This table lists the elastic constant C44, lattice parameter c and c-axis phonon-limited resistivity at 300 K of 7 crystals of the CdI2 type. All values were calculated with r2SCAN in the unnamed plane-wave code.

```
crystal  C44 (GPa)  c (Å)  c-axis phonon-limited resistivity at 300 K (μΩ cm)
Ag2F          16.9  5.726                                               78.83
Hf2C          28.5  5.302                                               44.84
SrSi2         46.5  5.158                                               35.30
Nb2Si         70.9  5.313                                               23.45
Nb2C          78.3  4.982                                               20.43
TiW2          99.5  2.771                                               16.24
TiMo2         82.6  2.806                                               15.88
```

The highest elastic constant C44 here is that of TiW2, 99.5 GPa, and the lowest is that of Ag2F, 16.9 GPa. As a rule, the elastic constant C44 is lower where the c-axis phonon-limited resistivity at 300 K is higher. This is a tendency, not a strict law. TiW2 and TiMo2 are an example where the tendency fails: the c-axis phonon-limited resistivity at 300 K of TiW2 is higher (16.24 μΩ cm against 15.88 μΩ cm), and still its elastic constant C44, 99.5 GPa, is higher than the 82.6 GPa found for TiMo2.